We start with a table of 14 crystals that contain aluminium. Its columns show the volume per atom and minimum optical phonon frequency, each calculated with UPET 0.3.1 at the PET-OMat-S level.

\begin{tabular}{lrrr}
\hline
crystal & structure & volume per atom (Å³) & min. optical phonon at Γ (cm⁻¹) \\
\hline
YScAlN3 & P3m1 & 11.53 & 139.1 \\
AlCoNi & I4mm & 11.55 & 202.9 \\
ScAl2GaN4 & Cm & 11.90 & 171.5 \\
TaAl2C2 & P6\_3/mmc & 12.52 & 31.7 \\
Al5Cu4Pt & C2/m & 14.42 & 89.1 \\
AlGa2AsN2 & Imm2 & 14.70 & 118.3 \\
Al3Cu2 & P-3m1 & 14.88 & 118.0 \\
Al2TeN & R-3m & 15.75 & -180.3 \\
Al2AsP & P-4m2 & 22.15 & 117.3 \\
LaAl2As2 & P-3m1 & 22.89 & 107.1 \\
Ba2AlAsSe6 & P4/mmm & 27.20 & -183.5 \\
AlPb2 & I4/mmm & 27.92 & 38.4 \\
Al4InSb5 & R3m & 31.41 & 29.3 \\
AlIn2Sb2As & P3m1 & 31.99 & 34.5 \\
\hline
\end{tabular}

The largest volume per atom in this table is that of AlIn2Sb2As, 31.99 Å³, while the smallest is that of YScAlN3, 11.53 Å³. The minimum optical phonon frequency and the volume per atom tend to move in opposite directions in this table, although not without exception. Compare Al2AsP with TaAl2C2. Although Al2AsP has the higher minimum optical phonon frequency of the two (117.3 cm⁻¹ and 31.7 cm⁻¹), its volume per atom of 22.15 Å³ is larger than the 12.52 Å³ of TaAl2C2. The minimum optical phonon frequency of Al2TeN is -180.3 cm⁻¹, very close to the -183.5 cm⁻¹ of Ba2AlAsSe6. Their volume per atom, on the other hand, is quite different, at 15.75 Å³ and 27.20 Å³. Look out for any negative numbers in this table. By convention, a negative phonon frequency represents an imaginary one, and that means the structure is not stable as it stands.